# Table of defect formation energy and maximum gap near the Fermi level for point defects in crystals that contain oxygen

This section collects defect formation energy and maximum gap near the Fermi level for 16 point defects in crystals that contain oxygen. All values are my own r2SCAN results from VASP 6.6.1.

| crystal | crystal structure | defect | defect formation energy (eV) | max. gap near the Fermi level (eV) |
|---|---|---|---|---|
| ZrHf3O8 | P-4m2 | Zr interstitial, cell of 49 atoms | 3.71 | 2.6 |
| Mg3Zn2CdO6 | P3m1 | Cd-on-Zn antisite (site 1 of 2), cell of 36 atoms | 1.12 | 1.3 |
| Zn3CdO4 | P3m1 | Zn-on-Cd antisite (site 2 of 2), cell of 48 atoms | −1.33 | 0.6 |
| AlInO3 | R3c | Al-on-In antisite, cell of 40 atoms | −3.13 | 3.3 |
| Y2O3 | R-3c | O vacancy, cell of 29 atoms | 0.70 | 3.0 |
| Sc2TaNbO8 | P2 | Nb interstitial, cell of 25 atoms | 3.81 | 2.2 |
| BaSrHf2O6 | Cmmm | Hf vacancy, cell of 29 atoms | 18.00 | 3.5 |
| ThHf2O6 | P-31m | Hf interstitial, cell of 28 atoms | 3.98 | 3.7 |
| SrSiO3 | cubic perovskite | Sr vacancy, cell of 39 atoms | 8.97 | 3.7 |
| Li2SiO3 | Cmc2_1 | Li vacancy, cell of 47 atoms | 5.76 | 5.9 |
| BPO4 | I-4 | P-on-B antisite, cell of 30 atoms | 5.83 | 4.2 |
| Cu7AgO4 | R-3m | Cu vacancy (site 3 of 3), cell of 23 atoms | 0.78 | 0.8 |
| InCu7O4 | C2/m | In-on-Cu antisite (site 2 of 4), cell of 36 atoms | −0.03 | 0.3 |
| Li7NbO6 | R3 | Li vacancy (site 2 of 3), cell of 27 atoms | 4.05 | 3.7 |
| Ga3InO6 | Cm | In-on-Ga antisite (site 2 of 3), cell of 30 atoms | 1.45 | 2.5 |
| Lu3GaO6 | R-3 | O vacancy (site 1 of 2), cell of 39 atoms | 6.33 | 3.2 |

- The Hf vacancy in BaSrHf2O6 has the highest defect formation energy in the table, at 18.00 eV, and the Al-on-In antisite in AlInO3 the lowest, at −3.13 eV.
- I see a general tendency for defect formation energy and maximum gap near the Fermi level to increase together.
- The tendency does not hold for the Cd-on-Zn antisite in Mg3Zn2CdO6 and the Al-on-In antisite in AlInO3. Although the Cd-on-Zn antisite in Mg3Zn2CdO6 has the higher defect formation energy, 1.12 eV compared with −3.13 eV, its maximum gap near the Fermi level of 1.3 eV is smaller than the 3.3 eV of the Al-on-In antisite in AlInO3.
- Among the 3 entries that contain hafnium, the defect formation energy averages 8.56 eV. The remaining crystals average 2.64 eV.